For 9 films that contain phosphorus, the electron affinity, band gap and ionisation energy were calculated with HSE06 using VASP 6.6.1. The results are tabulated below. Structures used here came from an earlier relaxation with r2SCAN.

| crystal | crystal structure | film | electron affinity (eV) | band gap (eV) | ionisation energy (eV) |
|---|---|---|---|---|---|
| B5Sb2AsP2(11-20) | R3m | 6.9 Å | 4.50 | 1.024 | 5.519 |
| AlP(110) | zinc blende | 13.5 Å | 4.38 | 1.800 | 6.181 |
| In4CdP4Se(11-20) | R3m | 6.3 Å | 4.29 | 1.382 | 5.672 |
| In3SbP2(010) | Imm2 | 12.9 Å | 3.84 | 1.119 | 4.958 |
| Sr2Au2AsP(11-20) | P-6m2 | 6.6 Å | 3.72 | 0.436 | 4.156 |
| ZnIn4P4S(11-20) | R3m | 8.2 Å | 3.70 | 2.006 | 5.708 |
| In3SbAsP(010) | Cm | 8.9 Å | 3.64 | 1.629 | 5.265 |
| Al2In3As3P2(11-20) | R3m | 4.1 Å | 3.38 | 2.531 | 5.907 |
| In2AsP(001) | P2_13 | 3.7 Å | 3.35 | 2.485 | 5.838 |

In most cases, a crystal with a higher ionisation energy also showed a larger band gap. One case ran the other way: AlP(110), with the higher ionisation energy (6.181 eV against 5.838 eV for In2AsP(001)), had a band gap of 1.800 eV, smaller than the 2.485 eV of In2AsP(001).